Density and volume per atom in crystals of two elements

We use Quantum ESPRESSO to calculate, with AM05, the density and volume per atom of 19 crystals of two elements. The table collects the results. The column of mean atomic mass needs no calculation. We read it off the formula.

| crystal | structure | mean atomic mass (u) | density (g/cm³) | volume per atom (Å³) |
|---|---|---|---|---|
| LiAu | CsCl type | 102 | 11.755 | 14.402 |
| FeW3 | Fm-3m | 152 | 17.353 | 14.530 |
| Zr2C | CdI2 type | 65 | 6.360 | 16.924 |
| GaN | rock salt | 42 | 7.398 | 9.397 |
| AlAs | zinc blende | 51 | 3.675 | 23.021 |
| Si3As4 | I-43d | 55 | 4.423 | 20.591 |
| AgI | rock salt | 117 | 7.170 | 27.187 |
| Bi7Sb | R3m | 198 | 9.559 | 34.410 |
| ScSe | rock salt | 62 | 5.235 | 19.656 |
| InBi | zinc blende | 162 | 7.000 | 38.404 |
| AlN | wurtzite | 20 | 3.242 | 10.497 |
| CaB6 | Pm-3m | 15 | 2.485 | 10.018 |
| SrCa | P4/mmm | 64 | 2.230 | 47.542 |
| CdS | wurtzite | 72 | 4.780 | 25.094 |
| AuSb2 | fluorite | 147 | 9.408 | 25.916 |
| PtSn4 | Ccce | 134 | 9.536 | 23.331 |
| ZnSe | zinc blende | 72 | 5.352 | 22.392 |
| ScS | rock salt | 39 | 3.752 | 17.045 |
| ScN | rock salt | 29 | 4.383 | 11.170 |

We find the largest volume per atom for SrCa, at 47.542 Å³, and the smallest volume per atom for GaN, at 9.397 Å³. Where the volume per atom is larger, the mean atomic mass tends to be higher too.

The tendency fails for SrCa against FeW3: the volume per atom of SrCa is larger (47.542 Å³ versus 14.530 Å³), and still its mean atomic mass is lower (64 u versus 152 u). The trend fails for AlAs and LiAu too. Here AlAs carries the larger volume per atom (23.021 Å³ against 14.402 Å³), while the mean atomic mass of AlAs, 51 u, is lower than the 102 u of LiAu. For AlAs and PtSn4, the volume per atom is almost equal at 23.021 Å³ and 23.331 Å³, whereas the mean atomic mass comes to 51 u and 134 u. Splitting the table, we find a mean volume per atom of 10.355 Å³ among the 3 crystals that contain nitrogen and 23.779 Å³ among the remaining ones.